Table of densities of states near the Fermi level for crystals that contain calcium

We calculated the densities of states near the Fermi level of 13 crystals that contain calcium with LDA in SIESTA 5.4.2, and the table summarizes the results. Before these calculations, the structures were relaxed with a different method, r2SCAN. Unlike the other columns, the mean atomic mass follows from the chemical formula and needs no calculation.

| crystal | structure | mean atomic mass (u) | DOS within 0.2 eV of the Fermi level (states/eV per atom) |
|---|---|---|---|
| SrCaNb2O6 | P4/mmm | 41.0 | 0.25 |
| CaRhO3 | Cmcm | 38.2 | 0.71 |
| CaIrO3 | Cmcm | 56.1 | 0.65 |
| CaPd2As2 | I4/mmm | 80.6 | 0.38 |
| CaCu4As2 | R-3m | 63.4 | 0.20 |
| CaNiO2 | P4/mmm | 32.7 | 0.69 |
| Ca2Ni2O5 | P4/mmm | 30.8 | 0.78 |
| Sr2CaRuO6 | I4/m | 41.2 | 0.49 |
| CaCu5 | P6/mmm | 59.6 | 0.42 |
| CaFePF | P4/nmm | 36.5 | 0.47 |
| SrCaTa2O6 | Imm2 | 58.6 | 0.27 |
| Ca2TaFeO6 | P4/mmm | 41.3 | 0.28 |
| CaGa2 | P6_3/mmc | 59.8 | 0.13 |

The mean atomic mass and the density of states near the Fermi level tend to move in opposite directions here: a higher mean atomic mass usually comes with a lower density of states near the Fermi level. CaCu5 and SrCaNb2O6 go against this trend. CaCu5 has the higher mean atomic mass of the two (59.6 u against 41.0 u), yet its density of states near the Fermi level (0.42 states/eV per atom) is higher than that of SrCaNb2O6 (0.25 states/eV per atom). Looking at the density of states near the Fermi level column, the largest value is 0.78 states/eV per atom for Ca2Ni2O5 and the smallest is 0.13 states/eV per atom for CaGa2. Keep in mind that these calculations say nothing about whether each crystal can be made. Some of them are known only from calculations.